# Table of volume per atom, density and formation energy, crystals of space group I-42m

This table holds calculated volume per atom, density and formation energy for 8 crystals of space group I-42m. The calculations used SevenNet-0 as implemented in SevenNet 0.13.0. The mean atomic mass requires no calculation beyond the formula.

```
crystal	volume per atom (Å³)	density (g/cm³)	mean atomic mass (u)	formation energy (eV/atom)
ZnAg2SnS4	23.67	4.63	66	-0.385
Zr3TiO8	11.43	5.44	37	-3.275
Zn2InAgTe4	32.22	5.56	108	-0.402
Zr4H3F	13.72	5.85	48	-0.745
SrMgHf2O6	12.96	7.24	56	-3.190
SrRu2PbO6	12.59	7.82	59	-1.389
BaSn2PbO6	14.36	7.84	68	-1.827
Hf3TiO8	11.03	8.92	59	-3.427
```

For Zn2InAgTe4 the volume per atom is 32.22 Å³, the largest volume per atom listed. For Hf3TiO8 it is 11.03 Å³, the smallest volume per atom listed. In most cases, the formation energy is higher where the volume per atom is larger. Zn2InAgTe4 runs against this: its volume per atom is larger than that of ZnAg2SnS4 (32.22 Å³ against 23.67 Å³), yet its formation energy is lower (-0.402 eV/atom against -0.385 eV/atom).

These calculations do not show whether all of these crystals can be made. Some exist only on paper.